VASP calculations at the PBEsol level were carried out for 11 sheets that contain sulfur, and the resulting electron affinity and band gap are tabulated below.

```
crystal       electron affinity (eV)  band gap (eV)
AlHS2                            3.5          1.882
W2MoTe2Se2S2                     3.6          1.517
In3Te2S                          3.9          1.748
In12TeSe10S                      4.3          1.685
Pt3Te2Se2S2                      4.4          0.776
In3Se2S                          4.4          1.708
Bi4Sb2Te3S6                      4.9          0.651
Sc2Ge2S5                         5.1          0.858
BiSb3S6                          5.2          0.645
GeSn2S6                          5.4          1.235
Nb2MoSe3S3                       5.6          0.166
```

Among the crystals listed, Nb2MoSe3S3 has the largest electron affinity, at 5.6 eV, and AlHS2 the smallest, at 3.5 eV. The band gap is mostly smaller where the electron affinity is larger. This tendency is not followed by GeSn2S6 and Bi4Sb2Te3S6. Although GeSn2S6 has the larger electron affinity (5.4 eV against 4.9 eV), its band gap is larger (1.235 eV against 0.651 eV). A mean electron affinity of 4.2 eV is found for the 5 crystals that contain tellurium, compared with 4.9 eV for the remainder.